This table holds the calculated surface energy and mean nearest-neighbour distance of 8 films that contain selenium. The calculations were done in UPET 0.3.1 at the PET-OMat-S level.

| crystal | crystal structure | film | surface energy (J/m²) | mean nearest-neighbour distance (Å) |
|---|---|---|---|---|
| Ta2SeC(010) | Imm2 | 8.1 Å | 1.717 | 2.29 |
| HfPtSe2S2(110) | Imm2 | 10.6 Å | 0.456 | 2.45 |
| CoSe2(001) | Pa-3 | 11.7 Å | 0.309 | 2.37 |
| MgZn3CdSe5(100) | Imm2 | 4.1 Å | 0.250 | 2.44 |
| Zn5TeSeS3(100) | Imm2 | 3.9 Å | 0.239 | 2.33 |
| Na3AlGeSe(010) | Ima2 | 6.9 Å | 0.228 | 2.79 |
| SrAlGaSe4(100) | P4/nbm | 3.8 Å | 0.198 | 2.54 |
| InSe(110) | rock salt | 10.5 Å | 0.179 | 2.86 |

The mean nearest-neighbour distance is largest for InSe(110) (2.86 Å) and smallest for Ta2SeC(010) (2.29 Å). The mean nearest-neighbour distance and the surface energy tend to move in opposite directions: where the mean nearest-neighbour distance is larger, the surface energy is usually lower. HfPtSe2S2(110) and Zn5TeSeS3(100) go against this tendency. With a mean nearest-neighbour distance of 2.45 Å, HfPtSe2S2(110) is above Zn5TeSeS3(100) (2.33 Å), while the surface energy of HfPtSe2S2(110), 0.456 J/m², is higher than that of Zn5TeSeS3(100), 0.239 J/m².